### Table: density, formation energy, volume per atom and band gap for crystals that contain potassium

For 13 crystals that contain potassium I calculated the density, formation energy, volume per atom and band gap with r2SCAN+D3(BJ)-ATM, using the unnamed plane-wave code, and the following table sets out the results.

```
crystal,density (g/cm³),formation energy (eV/atom),volume per atom (Å³),band gap (eV)
K2NaAlF6 (Fm-3m),3.081,-3.503,13.05,8.276
K2BrClO6 (R3m),2.962,-0.792,16.23,4.779
KNbO3 (R-3),3.975,-2.766,15.04,4.433
KNbO3 (C2/m),3.816,-2.689,15.66,3.926
K2La2ZrSn3O12 (I4mm),6.131,-2.705,13.48,3.623
KLiTa2O6 (R3),6.846,-2.901,12.22,3.505
KLiNb2O6 (R3),4.399,-2.752,12.38,3.336
RbKNb2O6 (R3m),5.098,-2.768,13.24,2.836
K3Ta2NbO9 (P4/mmm),6.261,-2.908,12.66,2.020
KNbO3 (cubic perovskite),4.709,-2.801,12.70,1.961
K2TaBiO6 (Fm-3m),6.984,-2.117,13.41,1.211
K4CdP2 (R-3m),2.224,-0.473,35.28,1.211
K3Ta2NbS9 (P4/mmm),4.232,-1.247,22.51,0.000
```

Of the crystals in the table, K4CdP2 has the largest volume per atom (35.28 Å³) and KLiTa2O6 the smallest (12.22 Å³). On the whole, crystals with a larger volume per atom also have a higher formation energy, though the rule is not strict. Not every pair fits. For K2NaAlF6 and KLiNb2O6 the volume per atom is 13.05 Å³ and 12.38 Å³, the formation energy -3.503 eV/atom and -2.752 eV/atom, so K2NaAlF6 has the lower formation energy in spite of its larger volume per atom. Likewise, KNbO3 (R-3) has a larger volume per atom than K2TaBiO6, at 15.04 Å³ compared with 13.41 Å³, while its formation energy, -2.766 eV/atom, is lower than that of K2TaBiO6, which is -2.117 eV/atom. If I average the volume per atom over the 10 crystals that contain oxygen, I get 13.70 Å³. For the rest the mean is 23.61 Å³.